**Crystals of space group R3m compared by elastic constant C13 and Young's modulus**

Here are 17 crystals of space group R3m, each with its elastic constant C13 and Young's modulus as calculated by MACE-MPA-0. The calculations were run in MACE 0.3.16.

| crystal | C13 (GPa) | Young's modulus (GPa) |
|---|---|---|
| GeSb7 | 25 | 28.2 |
| Mn2TeSe | 25 | 37.6 |
| SnPb4Te2Se3 | 32 | 53.6 |
| Al2Ga2InSb5 | 27 | 59.6 |
| CaZrPI | 29 | 62.8 |
| Si5Sn3 | 48 | 68.6 |
| Al2In3As2P3 | 41 | 74.8 |
| BaTiNi2Sb2 | 40 | 91.7 |
| Ta2Ni3Ru2Si8 | 161 | 95.4 |
| Al4Ga4AsP3N4 | 53 | 103.9 |
| Al6GaP7 | 52 | 113.5 |
| ZrHfSn2O6 | 71 | 120.9 |
| TaCoSi2Ge2 | 111 | 147.8 |
| HfNbSiC | 119 | 173.7 |
| TaNbMnCr3 | 166 | 176.3 |
| CoNi3Cu4 | 86 | 187.8 |
| YSc2AlN4 | 83 | 312.2 |

There is a general tendency in the table for a higher Young's modulus to go along with a higher elastic constant C13. The tendency does not hold everywhere. Compared with Ta2Ni3Ru2Si8, YSc2AlN4 has a higher Young's modulus (312.2 GPa against 95.4 GPa) but a lower elastic constant C13 (83 GPa against 161 GPa). The tendency does not hold for BaTiNi2Sb2 and Si5Sn3 either. Here BaTiNi2Sb2 is the crystal with the higher Young's modulus, 91.7 GPa as opposed to 68.6 GPa, while its elastic constant C13 (40 GPa) is lower than that of Si5Sn3 (48 GPa). The 3 crystals that contain tantalum have a mean elastic constant C13 of 146 GPa, while the rest average 52 GPa.